### Crystals of space group Fm-3m: transverse speed of sound, Poisson's ratio and mean nearest-neighbour distance

Below, 12 crystals of space group Fm-3m with their transverse speed of sound, Poisson's ratio and mean nearest-neighbour distance, each value calculated at the r2SCAN level in VASP.

\begin{tabular}{lrrr}
\hline
crystal & transverse speed of sound (km/s) & Poisson's ratio & mean nearest-neighbour distance (Å) \\
\hline
Nb3Ag & 1.950 & 0.41 & 2.850 \\
BaNb2PbO6 & 2.973 & 0.34 & 2.209 \\
WMo3 & 3.303 & 0.29 & 2.736 \\
W3Mo & 2.994 & 0.29 & 2.744 \\
Ba2MnMoO6 & 3.279 & 0.29 & 2.147 \\
CaNb2O6 & 4.910 & 0.28 & 2.077 \\
CaTa2O6 & 4.167 & 0.28 & 2.059 \\
Cs2SnI6 & 1.089 & 0.27 & 3.175 \\
Cs2SnCl6 & 1.366 & 0.27 & 2.732 \\
Ba2ZrTiO6 & 4.183 & 0.24 & 2.183 \\
Ca6SiSnN2 & 3.619 & 0.23 & 2.623 \\
Rb2NbSbO6 & 4.608 & 0.21 & 2.179 \\
\hline
\end{tabular}

Mean nearest-neighbour distance ranges from 2.059 Å for CaTa2O6 to 3.175 Å for Cs2SnI6. Transverse speed of sound and mean nearest-neighbour distance run against each other here: a higher transverse speed of sound mostly comes with a smaller mean nearest-neighbour distance. Compare WMo3 with BaNb2PbO6: transverse speed of sound 3.303 km/s against 2.973 km/s, so WMo3 has the higher transverse speed of sound. Its mean nearest-neighbour distance, 2.736 Å, is still larger than the 2.209 Å of BaNb2PbO6. Another case of this kind concerns W3Mo and Cs2SnCl6. Of the two, W3Mo has the higher transverse speed of sound, 2.994 km/s as opposed to 1.366 km/s, whereas its mean nearest-neighbour distance is larger: 2.744 Å against 2.732 Å for Cs2SnCl6.